This table lists the density of states near the Fermi level and volume per atom of 17 crystals of space group P4/mmm that contain oxygen, which I calculated with PBE in VASP.

| crystal | DOS within 0.2 eV of the Fermi level (states/eV per atom) | volume per atom (Å³) |
|---|---|---|
| CaCoCO2 | 0.62 | 11.1 |
| La2FeCoO6 | 0.55 | 11.4 |
| CaFeO2 | 0.46 | 12.0 |
| TiMnPb2O6 | 0.16 | 12.1 |
| Ca2FeSbO6 | 0.30 | 12.3 |
| ZrHfCO | 0.36 | 12.3 |
| Sr2FeOsO6 | 0.44 | 12.4 |
| LuAlIn2O6 | 0.43 | 12.8 |
| Ba2ZrVO6 | 0.26 | 13.7 |
| Ca2CuSbO4 | 0.22 | 14.0 |
| NbSn2SbO6 | 0.22 | 14.3 |
| Ba2NbPbO6 | 0.09 | 16.0 |
| Ba2TaBiO6 | 0.09 | 16.4 |
| BaCaHg2O4 | 0.14 | 17.3 |
| NaInO | 0.22 | 17.5 |
| Sr2TlAgO4 | 0.04 | 19.6 |
| Ba3CaAs2O | 0.21 | 36.6 |

Of all the crystals here, Ba3CaAs2O has the largest volume per atom (36.6 Å³) and CaCoCO2 the smallest volume per atom (11.1 Å³). I see a tendency for crystals with a higher density of states near the Fermi level to have a smaller volume per atom, with some exceptions. Against this tendency, the volume per atom of Ba2ZrVO6 (13.7 Å³) is larger than that of TiMnPb2O6 (12.1 Å³), although Ba2ZrVO6 has a higher density of states near the Fermi level (0.26 states/eV per atom against 0.16 states/eV per atom).